Product of resistivity and mean free path, density and volume per atom across a set of crystals of two elements

The table below lists the product of resistivity and mean free path, density and volume per atom of 9 crystals of two elements, which I calculated with PBEsol in VASP.

| crystal | structure | resistivity × mean free path (×10⁻¹⁶ Ω m²) | density (g/cm³) | volume per atom (Å³) |
|---|---|---|---|---|
| SrHg | CsCl type | 14.6 | 7.9 | 30.22 |
| CaGa2 | R-3m | 12.8 | 4.2 | 23.78 |
| GaAg | WC type | 10.4 | 8.9 | 16.53 |
| ScAg | CsCl type | 10.3 | 6.5 | 19.39 |
| Ti2Ga | P6_3/mmc | 10.1 | 5.9 | 15.54 |
| ScCu | CsCl type | 9.6 | 5.4 | 16.60 |
| AgMo3 | P4/mmm | 8.7 | 10.4 | 15.75 |
| MnAl | CsCl type | 7.8 | 5.5 | 12.37 |
| TaW3 | Cu3Au type | 5.2 | 18.4 | 16.54 |

Of all the crystals in the table, SrHg came out with the largest product of resistivity and mean free path, 14.6 ×10⁻¹⁶ Ω m², while TaW3 came out with the smallest product of resistivity and mean free path, 5.2 ×10⁻¹⁶ Ω m². There was a general tendency for a larger product of resistivity and mean free path to go with a larger volume per atom.

Ti2Ga and TaW3 did not fit this. The product of resistivity and mean free path of Ti2Ga was larger (10.1 ×10⁻¹⁶ Ω m² against 5.2 ×10⁻¹⁶ Ω m²), but its volume per atom was smaller, 15.54 Å³ against 16.54 Å³. The comparison of GaAg with ScCu was one more case that did not follow the trend. The product of resistivity and mean free path was larger for GaAg, at 10.4 ×10⁻¹⁶ Ω m² compared with 9.6 ×10⁻¹⁶ Ω m² for ScCu, yet the volume per atom of GaAg was smaller, at 16.53 Å³ compared with 16.60 Å³.